The table below lists the volume per atom, effective hole mass and effective electron mass of 11 crystals that contain oxygen, all calculated with r2SCAN in VASP 6.6.1.

<table>
<tr><th>crystal</th><th>volume per atom (Å³)</th><th>hole mass (mₑ)</th><th>electron mass (mₑ)</th></tr>
<tr><td>Li7Mn4RhO12 (C2)</td><td>8.7</td><td>3.41</td><td>2.36</td></tr>
<tr><td>ZrSi3O8 (C2/m)</td><td>8.9</td><td>1.58</td><td>1.30</td></tr>
<tr><td>YGaO3 (Pnma)</td><td>11.0</td><td>1.21</td><td>0.47</td></tr>
<tr><td>KBe2BH2O3 (R32)</td><td>11.1</td><td>1.95</td><td>0.73</td></tr>
<tr><td>Y2TaNbO8 (P2)</td><td>12.3</td><td>1.82</td><td>3.78</td></tr>
<tr><td>Al2CdSO3 (R-3m)</td><td>12.3</td><td>1.03</td><td>0.30</td></tr>
<tr><td>Zr3SnO8 (Immm)</td><td>12.7</td><td>1.86</td><td>0.67</td></tr>
<tr><td>ZrSO (P4/nmm)</td><td>13.8</td><td>0.50</td><td>0.43</td></tr>
<tr><td>TlCu7O4 (C2/m)</td><td>14.5</td><td>0.51</td><td>0.23</td></tr>
<tr><td>BaCu2O2 (I4_1/amd)</td><td>16.5</td><td>0.95</td><td>0.37</td></tr>
<tr><td>WPbO4 (P2_13)</td><td>16.8</td><td>4.27</td><td>3.04</td></tr>
</table>

WPbO4 has the largest effective hole mass in the table at 4.27 mₑ, and ZrSO the smallest at 0.50 mₑ. On the whole, effective electron mass goes up with effective hole mass: where the effective hole mass is larger, the effective electron mass tends to be larger too. Compare Li7Mn4RhO12 and Y2TaNbO8: Li7Mn4RhO12 has an effective hole mass of 3.41 mₑ and Y2TaNbO8 one of 1.82 mₑ, so Li7Mn4RhO12 has the larger effective hole mass. Its effective electron mass is smaller, though: 2.36 mₑ for Li7Mn4RhO12, 3.78 mₑ for Y2TaNbO8. These results don't show whether each crystal can be made. Some have only been described on paper.